### Poisson's ratio, minimum optical phonon frequency, lattice parameter a and longitudinal speed of sound for a set of crystals with the antifluorite structure

The table below lists 8 crystals with the antifluorite structure with their Poisson's ratio, minimum optical phonon frequency, lattice parameter a and longitudinal speed of sound, all calculated with r2SCAN in the unnamed plane-wave code.

```
crystal  Poisson's ratio  min. optical phonon at Γ (cm⁻¹)  a (Å)  longitudinal speed of sound (km/s)
Mg2Si             0.1601                              265  6.338                               7.947
Mg2Sn             0.1897                              193  6.761                               5.115
Co2P              0.2861                              313  5.106                               7.391
Ir2Sb             0.3532                              156  6.020                               4.506
Zn2Ge             0.3669                              129  5.962                               4.020
Ga2Au             0.3994                              138  6.102                               3.345
Ga2Pt             0.4174                              165  5.934                               3.930
In2Cd             0.4287                               85  6.872                               2.657
```

Broadly speaking, the crystals whose Poisson's ratio is higher are the ones whose longitudinal speed of sound is lower. For Co2P against Mg2Sn it works the other way: the higher Poisson's ratio belongs to Co2P (0.2861 against 0.1897), but the longitudinal speed of sound of Co2P is higher (7.391 km/s against 5.115 km/s). Of all the crystals listed, Mg2Si has the highest longitudinal speed of sound at 7.947 km/s, while In2Cd has the lowest at 2.657 km/s.